# Summary of mean nearest-neighbour distance and formation energy in crystals of two elements

The table lists mean nearest-neighbour distance and formation energy for 18 crystals of two elements, calculated with SevenNet-l3i5 in SevenNet.

```
crystal    structure  mean nearest-neighbour distance (Å)  formation energy (eV/atom)
IrO2          rutile                               1.9819                       -0.78
HfO2            C2/m                               1.9990                       -3.51
VS2           rutile                               2.3119                       -0.70
ZnS         wurtzite                               2.3602                       -0.81
NiSi           P2_13                               2.3893                       -0.44
Mn2As         P4/nmm                               2.4474                       -0.22
NiAs       NiAs type                               2.4505                       -0.30
Ta2B          I4/mcm                               2.4731                       -0.52
FeNi5          P-3m1                               2.4855                        0.02
Cu2Te           C2/c                               2.5017                        0.10
YNi3            R-3m                               2.5529                       -0.42
Ge5Sn3         P-43m                               2.5610                        0.01
ScCo2    cubic Laves                               2.5732                       -0.39
NiSb3           Im-3                               2.5873                       -0.17
W4Mo            Fmmm                               2.7491                       -0.02
Pd3Sn7         Im-3m                               2.8380                       -0.34
Ag8Sn         I4/mmm                               2.9276                       -0.01
LiMg            R-3m                               3.0899                       -0.02
```

Cu2Te shows the highest formation energy here (0.10 eV/atom), while HfO2 shows the lowest (-3.51 eV/atom). A larger mean nearest-neighbour distance mostly goes with a higher formation energy. An exception: Pd3Sn7 has the larger mean nearest-neighbour distance (2.8380 Å against 2.4855 Å for FeNi5) but a lower formation energy (-0.34 eV/atom against 0.02 eV/atom). IrO2 and HfO2 have nearly the same mean nearest-neighbour distance (1.9819 Å, 1.9990 Å) but clearly different formation energies (-0.78 eV/atom, -3.51 eV/atom).